Each row is one of 15 crystals of space group I4/mmm. The columns give the shear modulus and bulk modulus. These are calculated values, obtained with MACE-MPA-0 in MACE.

| crystal | shear modulus (GPa) | bulk modulus (GPa) |
|---|---|---|
| Rb2PtH4 | 7.76 | 20 |
| Sr4Bi2O | 25.76 | 40 |
| Sr4Sb2O | 26.60 | 41 |
| Sr4As2O | 28.78 | 48 |
| AgTeSe2 | 22.87 | 58 |
| Hg4Pd5 | 27.71 | 95 |
| Li2Ta2CdO7 | 65.75 | 118 |
| Al2Co | 60.85 | 156 |
| ZrCo2Pt2 | 35.26 | 164 |
| Ta2AlRuPb4O12 | 74.39 | 170 |
| Sc3In2N5 | 111.78 | 170 |
| Nb5SbO6 | 57.34 | 175 |
| Mn2CoNi12Pt | 94.08 | 197 |
| Ni3Ru4 | 125.70 | 244 |
| HfW2N3 | 92.34 | 333 |

Among these crystals, the bulk modulus of HfW2N3 is highest, at 333 GPa. The bulk modulus of Rb2PtH4 is lowest, at 20 GPa. As a rule of thumb, a higher shear modulus comes with a higher bulk modulus in this table. Some crystals do not follow it. Sr4Sb2O is an exception. Its shear modulus is higher than that of AgTeSe2 (26.60 GPa against 22.87 GPa). Yet its bulk modulus is lower: 41 GPa against 58 GPa. Li2Ta2CdO7 and ZrCo2Pt2 are another exception. Li2Ta2CdO7 has the higher shear modulus (65.75 GPa against 35.26 GPa), but its bulk modulus is lower: 118 GPa against 164 GPa. Series with one element going down a group: Sr4As2O 48 GPa, Sr4Sb2O 41 GPa, Sr4Bi2O 40 GPa. Each step gives a lower value of bulk modulus.